**Table of maximum shift of a host atom and defect formation energy for gold vacancies**

Below are 9 gold vacancies with their maximum shift of a host atom and defect formation energy, each calculated with PBEsol using the unnamed code.

```
crystal     crystal structure                                                                   defect  max. shift of a host atom (Å)  defect formation energy (eV)
Th3Au4                    R-3                               Au vacancy (site 3 of 3), cell of 27 atoms                          0.428                           2.1
SrGa2Au2               P4/nmm                               Au vacancy (4-fold site), cell of 29 atoms                          0.163                           1.2
Ca2AgAuSb4              P-4m2                                             Au vacancy, cell of 31 atoms                          0.124                           1.0
AgAu2Pt3                 Amm2                               Au vacancy (site 1 of 2), cell of 35 atoms                          0.092                           0.8
Li2AuP               P6_3/mmc   Au vacancy, +1.2% biaxial strain in the (0001) plane, cell of 71 atoms                          0.243                           0.8
LiAu2               CdI2 type   Au vacancy, +1.2% biaxial strain in the (0001) plane, cell of 26 atoms                          0.055                           0.5
Tl2Au                  I4/mcm                                             Au vacancy, cell of 23 atoms                          0.087                           0.3
K2AuBr4                P4/mmm                                             Au vacancy, cell of 27 atoms                          0.390                           0.3
AuSn                     Cmcm  Au vacancy, −1.5% biaxial strain in the (11-20) plane, cell of 31 atoms                          0.164                           0.1
```

The maximum shift of a host atom ranges from 0.055 Å for the Au vacancy in LiAu2 to 0.428 Å for the Au vacancy in Th3Au4. There is no evident relation between maximum shift of a host atom and defect formation energy in these data. The Au vacancy in SrGa2Au2 and the Au vacancy in AuSn have nearly the same maximum shift of a host atom (0.163 Å and 0.164 Å) but clearly different defect formation energy: 1.2 eV against 0.1 eV.

Defect energies are given for neutral defects, with atoms exchanged with the pure elements.